## Density of states near the Fermi level and Fermi velocity for a set of crystals that contain lithium

For 9 crystals that contain lithium, the density of states near the Fermi level and Fermi velocity were calculated with WC using FLEUR MaX-R8.1. The results are collected in the following table. The structures used here are those obtained from a relaxation with PBEsol.

| crystal | structure | DOS within 0.2 eV of the Fermi level (states/eV per atom) | mean Fermi velocity (×10⁵ m/s) |
|---|---|---|---|
| LiIn2Ru | Heusler | 0.49 | 6.45 |
| Li2Pt | P6/mmm | 0.23 | 8.04 |
| LiGa | Fd-3m | 0.17 | 5.16 |
| Li3Sb | P4/mmm | 0.46 | 5.45 |
| Li2AlAg | F-43m | 0.32 | 9.95 |
| LiSb | P4/mmm | 0.29 | 13.21 |
| LiZn | Fd-3m | 0.30 | 10.13 |
| LiMoO2 | R-3m | 0.25 | 6.75 |
| LiPd2Pb | Heusler | 0.42 | 7.95 |

The table does not suggest any clear connection between the density of states near the Fermi level and the Fermi velocity. The density of states near the Fermi level ranges from 0.17 states/eV per atom for LiGa to 0.49 states/eV per atom for LiIn2Ru.